Calculations with PBE+D3(BJ) in GPAW gave the elastic constant C12, Young's modulus, effective electron mass and elastic constant C33 of 11 crystals that contain indium, which are listed in the table.

| crystal | C12 (GPa) | Young's modulus (GPa) | electron mass (mₑ) | C33 (GPa) |
|---|---|---|---|---|
| ScInO3 (P3m1) | 139.58 | 82.14 | 0.292 | 79.4 |
| GaInS2 (P3m1) | 28.27 | 48.44 | 0.161 | 37.7 |
| GaInS2 (P-3m1) | 27.15 | 47.06 | 0.165 | 40.4 |
| Ga3InTeSe3 (P3m1) | 22.10 | 44.21 | 0.080 | 35.2 |
| GaInSeS (P-6m2) | 24.60 | 42.93 | 0.116 | 39.1 |
| In2SeS (P3m1) | 24.61 | 41.76 | 0.107 | 37.4 |
| GaInSe2 (P6_3mc) | 22.47 | 41.75 | 0.082 | 39.0 |
| GaIn3Se4 (P3m1) | 22.84 | 41.38 | 0.076 | 36.7 |
| GaIn5Se5S (P3m1) | 22.30 | 41.22 | 0.074 | 37.2 |
| In2SeS (P-3m1) | 23.34 | 40.21 | 0.103 | 40.2 |
| LaInTe3 (P3m1) | 23.48 | 29.17 | 0.393 | 36.7 |

LaInTe3 had the largest effective electron mass, at 0.393 mₑ, and GaIn5Se5S the smallest, at 0.074 mₑ. A higher elastic constant C12 tended to go with a larger effective electron mass. An exception appeared between GaInS2 (P3m1) and LaInTe3. The elastic constant C12 was 28.27 GPa for GaInS2 (P3m1) and 23.48 GPa for LaInTe3, but the effective electron mass was 0.161 mₑ and 0.393 mₑ, so the effective electron mass of GaInS2 (P3m1) was smaller.

These calculations did not show whether all of these crystals can be made, and some exist only on paper.